Listed below are 10 crystals that contain molybdenum together with their volume per atom, formation energy and density of states near the Fermi level, as calculated in VASP 6.6.1 at the PBE level.

```
crystal      structure  volume per atom (Å³)  formation energy (eV/atom)  DOS within 0.2 eV of the Fermi level (states/eV per atom)
Nb2WMo2           C2/m                 16.71                      -0.059                                                      0.544
Ti2VMoSi4         Pmm2                 14.51                      -0.386                                                      0.597
VMo2Si6           Fmmm                 13.37                      -0.463                                                      0.353
Pd2RuMo3Si3       P3m1                 16.77                       0.046                                                      0.527
TiMoN2            R-3m                  9.85                      -0.950                                                      0.559
HfMoS5              Pm                 24.23                      -0.573                                                      0.412
HfMoN2            P3m1                 11.03                      -0.844                                                      0.492
TiMoB2          I4_1md                 10.34                      -0.805                                                      0.242
TiMo              Pmm2                 16.10                      -0.083                                                      1.135
NbVMoSi6            P2                 13.72                      -0.488                                                      0.412
```

The volume per atom and the formation energy tend to rise together: a larger volume per atom mostly goes with a higher formation energy. The trend does not hold for HfMoS5 and Ti2VMoSi4. Although the volume per atom of HfMoS5 is larger (24.23 Å³ against 14.51 Å³), its formation energy of -0.573 eV/atom is lower than the -0.386 eV/atom of Ti2VMoSi4. The highest formation energy in the table belongs to Pd2RuMo3Si3, at 0.046 eV/atom, and the lowest to TiMoN2, at -0.950 eV/atom.